The table lists the formation energy, volume per atom and maximum atomic spin moment of 10 crystals that contain lead, calculated with PBE in VASP. No calculation is needed for the mean atomic mass, which the formula fixes.

| crystal | structure | formation energy (eV/atom) | volume per atom (Å³) | mean atomic mass (u) | max. spin moment of an atom (μB) |
|---|---|---|---|---|---|
| FeRu2Pb | Heusler | 0.38 | 15.7 | 116.30 | 3.12 |
| Hf4MnPb2 | I4/mcm | −0.14 | 23.4 | 169.04 | 0.06 |
| CoPb3Bi | P4_2/mnm | 0.13 | 26.9 | 177.90 | 1.06 |
| Co2PbSb | Amm2 | 0.23 | 18.0 | 111.71 | 1.15 |
| CrSnPb | C222 | 0.27 | 23.0 | 125.97 | 3.20 |
| Ti2Fe2Pb | P4/mbm | −0.01 | 16.0 | 82.92 | 1.76 |
| SrFe4Pb2 | I4/mcm | 0.21 | 20.1 | 103.63 | 2.47 |
| LiCo2Pb6 | P4/mbm | 0.14 | 23.6 | 152.00 | 1.31 |
| Zr5NiPb3 | P6_3/mcm | −0.33 | 22.0 | 126.27 | 0.00 |
| SrDyPbSbO6 | F-43m | −2.19 | 14.9 | 67.51 | 4.82 |

In this set, the maximum atomic spin moment is largest for SrDyPbSbO6 (4.82 μB) and smallest for Zr5NiPb3 (0.00 μB). Across the table, maximum atomic spin moment and mean atomic mass mostly move in opposite directions, a larger maximum atomic spin moment usually meaning a lower mean atomic mass. CrSnPb runs against this trend: its maximum atomic spin moment is larger than that of Ti2Fe2Pb (3.20 μB against 1.76 μB), yet its mean atomic mass, at 125.97 u, is higher than the 82.92 u of Ti2Fe2Pb. Because PBE usually gives slightly larger volumes than measured, the densities here are likely slightly too low.